Computed density of states near the Fermi level, mean nearest-neighbour distance and formation energy of crystals that contain nitrogen

This table covers 11 crystals that contain nitrogen. Its columns show the density of states near the Fermi level, mean nearest-neighbour distance and formation energy. Each value is the result of a calculation with PBEsol, done in ABINIT 10.8.3.

```
crystal,DOS within 0.2 eV of the Fermi level (states/eV per atom),mean nearest-neighbour distance (Å),formation energy (eV/atom)
Hf3TaN4 (P4/mmm),0.303,2.2152,-1.7300
HfTaN2 (P-6m2),0.321,2.2055,-1.5934
TaNbN2 (P-6m2),0.076,2.2130,-1.3766
Hf2CN (P-6m2),0.220,2.2528,-1.3567
Nb3MoN4 (P-6m2),0.276,2.1759,-1.0951
Ti5C2N3 (P-6m2),0.816,2.1449,-1.0519
Al3PN2 (P3m1),0.125,1.9675,-0.8995
TaNbN (P4/nmm),0.546,2.1991,-0.8511
V3N (P6_322),1.119,1.9475,-0.8135
WMoN2 (P-6m2),0.516,2.1619,-0.4445
AlNiBN (P4/nmm),0.175,1.6783,-0.4191
```

At the top for mean nearest-neighbour distance stands Hf2CN, with 2.2528 Å. At the bottom stands AlNiBN, with 1.6783 Å. Crystals with a larger mean nearest-neighbour distance mostly have a lower formation energy. The rule is not strict, though. Hf2CN and HfTaN2 go against the trend. The mean nearest-neighbour distance is 2.2528 Å for Hf2CN and 2.2055 Å for HfTaN2. But the formation energy is -1.3567 eV/atom for Hf2CN and -1.5934 eV/atom for HfTaN2, so it is higher for Hf2CN. Similar mean nearest-neighbour distance does not mean similar formation energy. TaNbN2 and TaNbN show this, with a mean nearest-neighbour distance of 2.2130 Å and 2.1991 Å but a formation energy of -1.3766 eV/atom and -0.8511 eV/atom.